**Calculated surface energy and mean nearest-neighbour distance for films that contain copper**

The surface energy and mean nearest-neighbour distance given below for 13 films that contain copper come from calculations with EAM in LAMMPS 22 Jul 2025.

```
crystal       crystal structure    film  surface energy (J/m²)  mean nearest-neighbour distance (Å)
Al2CuAg(110)               P4mm   6.0 Å                   1.13                                 2.69
Al4Cu(110)               I4/mmm   4.0 Å                   1.15                                 2.62
CoCuAg2(110)               P4mm   7.7 Å                   1.23                                 2.55
CuAg(110)                P4/nmm   4.0 Å                   1.23                                 2.54
Al4CuPt(100)               I422  12.3 Å                   1.25                                 2.60
AlCu4(10-11)               R-3m   4.5 Å                   1.36                                 2.47
Al3Cu2(101)              I4/mmm  10.9 Å                   1.39                                 2.55
TiAl2Cu(100)               Imm2   4.1 Å                   1.42                                 2.69
AlCu(100)                  C2/m   6.0 Å                   1.54                                 2.52
CoCu3(110)                 Pmmm   6.1 Å                   1.60                                 2.50
CoNiCu(110)                I4mm   5.3 Å                   1.81                                 2.49
CoCu(11-20)             WC type   6.2 Å                   1.97                                 2.47
Ni2Cu3(001)                C2/m   5.3 Å                   2.86                                 2.49
```

There is a general tendency for the mean nearest-neighbour distance to be smaller where the surface energy is higher. A counterexample is TiAl2Cu(100), whose surface energy (1.42 J/m²) is higher than that of CuAg(110) (1.23 J/m²) but whose mean nearest-neighbour distance (2.69 Å) is larger than the value for CuAg(110) (2.54 Å). The same holds for CoCu3(110) relative to AlCu4(10-11), where the surface energy is higher for CoCu3(110) (1.60 J/m² versus 1.36 J/m²) while the mean nearest-neighbour distance is larger for CoCu3(110), at 2.50 Å against 2.47 Å. Across the table, the surface energy ranges from 1.13 J/m² for Al2CuAg(110) to 2.86 J/m² for Ni2Cu3(001).